# Maximum zone-centre phonon frequency without LO shift and bulk modulus of crystals that contain aluminium

For 10 crystals that contain aluminium, this entry gives maximum zone-centre phonon frequency without LO shift and bulk modulus as obtained from SevenNet-l3i5 calculations in SevenNet 0.13.0. The mean atomic mass is not a calculated result. It follows from the chemical formula.

| crystal | mean atomic mass (u) | max. phonon at Γ, no LO shift (cm⁻¹) | bulk modulus (GPa) |
|---|---|---|---|
| YSc4AlN6 (C2) | 31.65 | 656.8 | 197.67 |
| Y2Sc3AlN6 (P3m1) | 35.31 | 683.4 | 180.79 |
| Al4Ni3Pt (Pm) | 59.89 | 364.4 | 164.05 |
| AlGa3Cu4O8 (P-3m1) | 38.65 | 750.6 | 157.70 |
| Cr2AlAs (P2_1) | 51.47 | 363.3 | 152.41 |
| AlGa5PN5 (Cm) | 39.72 | 603.7 | 137.22 |
| CaAl2C2 (P-3m1) | 23.61 | 550.9 | 118.55 |
| CrAl10W (P312) | 42.14 | 361.7 | 117.09 |
| Y2V2AlSb (Amm2) | 71.41 | 323.8 | 78.79 |
| ScAlSb2 (P4/mmm) | 78.86 | 202.1 | 53.44 |

Crystals with a higher maximum zone-centre phonon frequency without LO shift tend to have a higher bulk modulus as well. Compared with YSc4AlN6, AlGa3Cu4O8 has a higher maximum zone-centre phonon frequency without LO shift, 750.6 cm⁻¹ against 656.8 cm⁻¹. Even so, its bulk modulus of 157.70 GPa is lower than that of YSc4AlN6, 197.67 GPa. Also at odds with the tendency is AlGa5PN5 relative to Al4Ni3Pt. Its maximum zone-centre phonon frequency without LO shift (603.7 cm⁻¹) is higher than that of Al4Ni3Pt (364.4 cm⁻¹), and still its bulk modulus (137.22 GPa) is lower than the value for Al4Ni3Pt (164.05 GPa).